The table lists the density of states near the Fermi level and Fermi velocity of 7 crystals of the CdI2 type, calculated with WC in FLEUR MaX-R8.1. All calculations use structures relaxed earlier with PBE. The mean atomic mass column follows directly from each formula.

| crystal | DOS within 0.2 eV of the Fermi level (states/eV per atom) | mean atomic mass (u) | mean Fermi velocity (×10⁵ m/s) |
|---|---|---|---|
| Ta2N | 0.389 | 125.3 | 6.488 |
| PdTe2 | 0.501 | 120.5 | 6.079 |
| Nb2N | 0.393 | 66.6 | 6.089 |
| Fe2Ni | 0.996 | 56.8 | 2.945 |
| MnFe2 | 1.281 | 55.5 | 2.703 |
| V2N | 0.574 | 38.6 | 3.934 |
| CoSi2 | 0.558 | 38.4 | 4.300 |

- Fermi velocity ranges from 2.703 ×10⁵ m/s for MnFe2 to 6.488 ×10⁵ m/s for Ta2N.
- There is no exception here: ranking by density of states near the Fermi level gives the ranking by Fermi velocity turned around.
- The mean Fermi velocity is 5.504 ×10⁵ m/s among the 3 crystals that contain nitrogen and 4.007 ×10⁵ m/s among the rest.